# A table of net spin moment per atom and volume per atom for crystals that contain sulfur

For 10 crystals that contain sulfur the table gives net spin moment per atom and volume per atom, each value calculated at the PBE level with VASP.

```
crystal,structure,net moment per atom (μB),volume per atom (Å³)
CaZnCr4S8,F-43m,0.9,19.56
Ti3Pb3S2O2,C2,0.1,20.16
CoSO4,Cmcm,0.5,11.56
Co3Bi2S2,C2/m,0.1,18.43
NdS,rock salt,1.8,24.17
Ti3CrFe4S8,P-3m1,0.8,14.50
KCrS2,R-3m,0.8,20.63
Ta2NbMoS8,Pmmm,0.1,20.02
MnZnS2,P-3m1,1.2,17.17
TaNbVMoS8,Pmmm,0.1,19.37
```

If you run down the column, NdS has the largest volume per atom at 24.17 Å³, and CoSO4 has the smallest at 11.56 Å³. Knowing the volume per atom of a crystal here doesn't tell you much about its net spin moment per atom, since the two aren't related in any obvious way.